# Band gaps for a set of crystals of space group P2/m that contain germanium

For 8 crystals of space group P2/m that contain germanium, band gaps were calculated with r2SCAN+rVV10 using VASP 6.6.1. The results are given below. The geometries were taken from a previous relaxation with PBEsol. Mean atomic mass is given for reference and is fixed by the formula of each crystal.

| crystal | mean atomic mass (u) | band gap (eV) |
|---|---|---|
| Ti5Si3Ge2 | 47 | 0.000 |
| Ni5Si3Ge2 | 52 | 0.000 |
| Co5Si3Ge2 | 52 | 0.000 |
| Ru5Si3Ge2 | 73 | 0.000 |
| TiGe3O8 | 33 | 1.823 |
| Ge3SnO8 | 39 | 1.867 |
| HfGe3O8 | 44 | 2.186 |
| SiGe3O8 | 31 | 2.946 |

A larger band gap mostly goes with a lower mean atomic mass in this table. Compared with TiGe3O8, HfGe3O8 has a larger band gap (2.186 eV against 1.823 eV) but a higher mean atomic mass (44 u against 33 u), contrary to the tendency. The mean band gap is 2.205 eV among the 4 crystals that contain oxygen and 0.000 eV among the rest.